Table of maximum atomic spin moment and maximum gap near the Fermi level for point defects in crystals that contain oxygen

Here are 17 point defects in crystals that contain oxygen. For each one we give the maximum atomic spin moment and maximum gap near the Fermi level, calculated with LDA in SIESTA 5.4.2. The crystal structures were relaxed beforehand with a different method, PBEsol.

| crystal | crystal structure | defect | max. spin moment of an atom (μB) | max. gap near the Fermi level (eV) |
|---|---|---|---|---|
| ScAl2GaO6 | R3 | H interstitial, cell of 41 atoms | 0.289 | 3.6 |
| CaSiO3 | P-1 | In-doped, cell of 30 atoms | 0.150 | 3.9 |
| HfGeO4 | P6_3mc | H-doped, cell of 36 atoms | 0.330 | 3.1 |
| HfSiO4 | I4_1/amd | Au-doped, cell of 48 atoms | 0.301 | 3.7 |
| MgZnO2 | C2/m | Ag-doped, cell of 36 atoms | 0.359 | 1.3 |
| BaZrO3 | cubic perovskite | 4.17% P | 0.521 | 1.3 |
| AlInO3 | P6_3/mmc | In vacancy, cell of 29 atoms | 0.318 | 2.3 |
| Ba2ZrHfO6 | P4/mmm | N-doped, cell of 30 atoms | 0.732 | 2.0 |
| Ba3Zr2O7 | I4/mmm | Ba vacancy (9-fold site), cell of 23 atoms | 0.314 | 3.1 |
| MgZnCdO3 | Imm2 | Cd vacancy, cell of 29 atoms | 0.338 | 1.1 |
| Rb2IBrO6 | R3m | 16.7% N | 0.830 | 2.1 |
| K2TaSbO6 | Fm-3m | middle pair of N dopants, cell of 40 atoms | 1.405 | 1.3 |
| Mg2ZnCdO4 | Pm | Mg vacancy (site 2 of 2), +0.8% biaxial strain in the (001) plane, cell of 31 atoms | 0.335 | 1.5 |
| ZrHfO4 | I4_1/a | Li interstitial, cell of 25 atoms | 0.152 | 3.4 |
| Li2TaNbO6 | R3 | Nb vacancy, cell of 39 atoms | 0.927 | 2.2 |
| Na2TaNbO6 | R-3 | Na-on-Nb antisite, cell of 40 atoms | 0.400 | 1.9 |
| SnSiO4 | Cmmm | Si vacancy, +2% biaxial strain in the (001) plane, cell of 23 atoms | 0.585 | 1.8 |

Compare the maximum atomic spin moment with the maximum gap near the Fermi level. On the whole, a larger maximum atomic spin moment comes with a smaller maximum gap near the Fermi level. Take the Nb vacancy in Li2TaNbO6 and the Cd vacancy in MgZnCdO3. The maximum atomic spin moment of the Nb vacancy in Li2TaNbO6 is larger, 0.927 μB against 0.338 μB. But its maximum gap near the Fermi level is larger, 2.2 eV against 1.1 eV.